# Calculated minimum direct gap and ionisation energy of sheets that contain chlorine

The following table gives 14 sheets that contain chlorine together with their minimum direct gap and ionisation energy, as obtained from LDA calculations run in CP2K 2026.2.

```
crystal	form	minimum direct gap (eV)	ionisation energy (eV)
ZrCl2	single layer	0.54	4.6
Bi2PICl2	2 layers	1.02	5.2
ZrNCl	2 layers	2.09	6.8
BiSbCl6	single layer	2.78	7.4
BiClO	2 layers	2.88	7.7
ZnCdBr2Cl2	2 layers	3.32	7.3
CdCl2	3 layers	3.44	8.0
ScAlCl6	single layer	3.80	8.1
InCl3	single layer	3.88	8.2
ZnCl2	single layer	4.74	7.8
Mg2ZnCl6	single layer	5.23	8.4
AlCl3	single layer	5.54	8.0
MgCl2	single layer	5.90	8.9
AlClO	3 layers	6.07	7.9
```

- If you sort the table by ionisation energy, you will find that a higher ionisation energy generally means a larger minimum direct gap.
- Look at InCl3 and AlClO to see that the rule is not strict: InCl3 has a higher ionisation energy (8.2 eV against 7.9 eV), but a smaller minimum direct gap (3.88 eV against 6.07 eV).
- CdCl2 and ZnCl2 likewise do not follow this pattern. With 8.0 eV, CdCl2 has a higher ionisation energy than ZnCl2, which has 7.8 eV, but the minimum direct gap of CdCl2 (3.44 eV) is smaller than that of ZnCl2 (4.74 eV).